### Crystals that contain oxygen compared by band gaps

For 8 crystals that contain oxygen, the band gaps were calculated in FLEUR at the PBEsol level and are listed below. Relaxation of the crystal structures had been carried out with r2SCAN beforehand. The mean atomic mass is not a calculated result. It follows directly from the formula.

\begin{tabular}{lrr}
\hline
crystal & mean atomic mass (u) & band gap (eV) \\
\hline
Sr2HfRuO6 (C2/m) & 55 & 0.0 \\
VInO4 (Cmmm) & 38 & 0.6 \\
GeO (Cmce) & 44 & 1.8 \\
Sr2ZrSnO6 (P4/mbm) & 48 & 2.9 \\
BaZrO3 (cubic perovskite) & 55 & 3.1 \\
SrZrSnPbO6 (F-43m) & 60 & 3.2 \\
HfO2 (Pbcn) & 70 & 4.6 \\
HfO2 (P4\_2/nmc) & 70 & 4.6 \\
\hline
\end{tabular}

Where band gap is larger, mean atomic mass is usually higher too. Against the tendency, GeO shows a larger band gap than Sr2HfRuO6 (1.8 eV vs. 0.0 eV), while its mean atomic mass is lower (44 u vs. 55 u).